I ran r2SCAN calculations in GPAW for 8 crystals that contain gallium, and the table gives the resulting band gaps. These values refer to structures relaxed beforehand with PBE+D3(BJ). For clarity, the mean atomic mass is derived from the formula and is not a calculated result.

```
crystal	structure	mean atomic mass (u)	band gap (eV)
Ga3InTe4	P3m1	104.3	0.3
Ga3InSe4	P3m1	80.0	1.1
YGaSe3	P3m1	79.1	0.7
GaSe	rock salt	74.3	0.0
Ga3InS4	P3m1	56.5	1.7
Ga8SeS7	P3m1	53.8	1.8
GaS	NiAs type	50.9	0.0
GaCuO2	P4mm	41.3	0.0
```

The band gap falls at every step of the series Ga3InS4 1.7 eV, Ga3InSe4 1.1 eV, Ga3InTe4 0.3 eV, in which one element descends its group. The band gap and the mean atomic mass vary largely independently of each other in these data. For the 3 crystals that contain sulfur, the band gap averages 1.2 eV. The remaining crystals average 0.4 eV.